For 12 films with (100) faces that contain germanium, the electron affinity, band gap and ionisation energy were calculated with PBE. The program used was the unnamed code. The table below shows the results.

| crystal | crystal structure | film | electron affinity (eV) | band gap (eV) | ionisation energy (eV) |
|---|---|---|---|---|---|
| SiGeO4(100) | Cmmm | 12.3 Å | 5.421 | 2.590 | 8.011 |
| HfGeO4(100) | Cmmm | 13.2 Å | 6.709 | 1.097 | 7.805 |
| SiGeN2O(100) | P2_1 | 9.7 Å | 3.977 | 2.755 | 6.732 |
| Li2GeO3(100) | Cmc2_1 | 9.7 Å | 2.569 | 3.658 | 6.227 |
| BaLi2GeS4(100) | I-42m | 6.7 Å | 3.477 | 2.662 | 6.138 |
| Si2GeC(100) | Pmn2_1 | 12.4 Å | 4.732 | 0.248 | 4.980 |
| Sc2GeTe3Se(100) | Imm2 | 11.6 Å | 4.190 | 0.623 | 4.813 |
| Cu2GeSe3(100) | Imm2 | 4.0 Å | 4.174 | 0.613 | 4.787 |
| SiGe2Pb(100) | Pmn2_1 | 8.4 Å | 4.404 | 0.196 | 4.600 |
| Ge4Sn(100) | C2/m | 12.1 Å, H-capped | 4.079 | 0.373 | 4.453 |
| SiGe6(100) | C2/m | 16.3 Å, H-capped | 3.892 | 0.557 | 4.449 |
| Si3Ge(100) | C2 | 6.7 Å, H-capped | 3.744 | 0.606 | 4.350 |

When the crystals are compared by band gap, those with a larger band gap mostly also have a higher ionisation energy. The tendency does not hold for Li2GeO3(100) and SiGeO4(100). For Li2GeO3(100), the band gap is 3.658 eV and the ionisation energy is 6.227 eV. For SiGeO4(100), they are 2.590 eV and 8.011 eV. So Li2GeO3(100) has the larger band gap but the lower ionisation energy. For the 4 crystals that contain oxygen, the mean ionisation energy is 7.194 eV, compared with 4.821 eV for the others.